### Films that contain chlorine: band gap, electron affinity and ionisation energy

In the table below, 6 films that contain chlorine are listed together with their band gap, electron affinity and ionisation energy, which were calculated with r2SCAN+D3(BJ) using VASP 6.6.1. Relaxation of the crystal structures had been carried out with r2SCAN in advance.

```
crystal	crystal structure	film	band gap (eV)	electron affinity (eV)	ionisation energy (eV)
KClO3(010)	P2_1/m	11.2 Å	5.758	1.267	7.02
Na3BrCl2(110)	I4/mmm	8.6 Å	5.570	1.274	6.84
Li2HCl(11-20)	R-3m	8.3 Å	4.149	1.351	5.50
CsTlICl(110)	P4mm	13.7 Å	3.450	1.734	5.18
CaCl2(010)	Pnnm	6.5 Å	6.007	2.075	8.08
CuCl(110)	zinc blende	3.8 Å	1.773	3.023	4.80
```

In this set, the band gap is largest for CaCl2(010) and smallest for CuCl(110), with values of 6.007 eV and 1.773 eV. The crystals fall in the same order by band gap as by ionisation energy, with no exceptions.